Here we collect 14 crystals that contain magnesium. For each one the table gives the effective hole mass and minimum direct gap, calculated with LDA using CP2K 2026.2. The crystal structures had been relaxed with PBEsol before these calculations.

| crystal | hole mass (mₑ) | minimum direct gap (eV) |
|---|---|---|
| Mg2SiGeO6 (R3) | 2.1 | 4.7 |
| Mg4ZnCdO6 (P-3m1) | 1.3 | 2.0 |
| MgZn4O5 (R3m) | 0.5 | 0.9 |
| Mg2Zn3PbTe6 (P3m1) | 0.5 | 1.1 |
| MgZn3HgS5 (R3m) | 0.4 | 0.8 |
| MgSnO3 (R-3) | 1.9 | 2.7 |
| MgGe2PbN4 (Cm) | 1.0 | 1.2 |
| Mg2GeS2O2 (Cm) | 0.6 | 0.9 |
| MgZn3Cd2O6 (Cm) | 0.3 | 0.4 |
| MgSiN2 (Pna2_1) | 1.3 | 4.6 |
| Mg2ZnHgS4 (Cm) | 0.8 | 1.2 |
| Mg2Zn3HgTe6 (P3m1) | 0.2 | 0.5 |
| MgCdSn2O6 (R3) | 2.1 | 1.7 |
| MgZnCdO3 (Cm) | 0.5 | 0.7 |

Crystals that contain zinc (8 of them) have a mean effective hole mass of 0.6 mₑ, whereas the other crystals average 1.5 mₑ. On the whole, a larger minimum direct gap goes with a larger effective hole mass in this table. Expect some exceptions. The tendency does not hold for MgSiN2 and MgCdSn2O6. The minimum direct gap of MgSiN2 is 4.6 eV and that of MgCdSn2O6 is 1.7 eV, but the effective hole mass of MgSiN2 (1.3 mₑ) is smaller than that of MgCdSn2O6 (2.1 mₑ).

Calculations of this kind do not tell us whether all of these crystals can actually be made. Some of them exist only on paper.